# Computed maximum atomic spin moment, surface energy and work function of films that contain ruthenium

The table lists maximum atomic spin moment, surface energy and work function for 7 films that contain ruthenium. All values were calculated with PBEsol in GPAW.

```
crystal        crystal structure    film  max. spin moment of an atom (μB)  surface energy (J/m²)  work function (eV)
FeRu2Pb(110)             Heusler   8.8 Å                              2.85                   1.62               4.495
CoRuSi2(001)                P2_1   9.2 Å                              0.00                   2.08               4.582
AlCoRu(001)                 Cmcm  10.6 Å                              1.59                   2.08               4.833
AlNiRu(001)                 Cmcm   3.8 Å                              0.75                   2.33               4.708
Co3Ni2Ru(110)               Pmmm   4.1 Å                              1.77                   2.39               5.175
CrRu2Si(110)             Heusler   8.3 Å                              2.05                   2.64               4.773
Co3Ru(0001)             P6_3/mmc   6.0 Å                              1.12                   2.75               5.145
```

Crystals with a larger work function mostly have a higher surface energy as well. The rule has exceptions. The tendency fails for AlCoRu(001) and AlNiRu(001). The work function is 4.833 eV for AlCoRu(001) and 4.708 eV for AlNiRu(001). The surface energy is 2.08 J/m² for AlCoRu(001) and 2.33 J/m² for AlNiRu(001), so that of AlCoRu(001) is lower.

The mean work function is 4.934 eV for crystals that contain cobalt. There are 4 of them. The remaining crystals average 4.659 eV. The work function ranges from 4.495 eV for FeRu2Pb(110) to 5.175 eV for Co3Ni2Ru(110).